Computed layer spacing and ionisation energy for sheets that contain tungsten

Calculations with PBE+D3(BJ) in VASP yield the layer spacing and ionisation energy of the 12 sheets that contain tungsten in the table.

```
crystal        form  layer spacing (Å)  ionisation energy (eV)
WSeS       3 layers             6.2511                    4.93
Cu2WSe2S2  2 layers             5.1309                    5.40
W2SeS3     2 layers             6.1909                    5.45
WMoSe2S2   3 layers             6.2556                    5.03
WS3        3 layers             5.5976                    5.82
Au2WS4     2 layers             5.1711                    5.06
WMoS4      4 layers             6.1034                    5.20
WO2        2 layers             5.0520                    6.22
WS2        5 layers             6.0546                    5.05
WMoTe4     3 layers             6.8640                    4.62
WMoO4      2 layers             5.0307                    6.38
WTeSe      4 layers             6.6669                    4.05
```

On the whole, the ionisation energy falls as the layer spacing rises, though not in every case. An exception is W2SeS3: its layer spacing is larger than that of Au2WS4 (6.1909 Å against 5.1711 Å), yet its ionisation energy is higher (5.45 eV against 5.06 eV).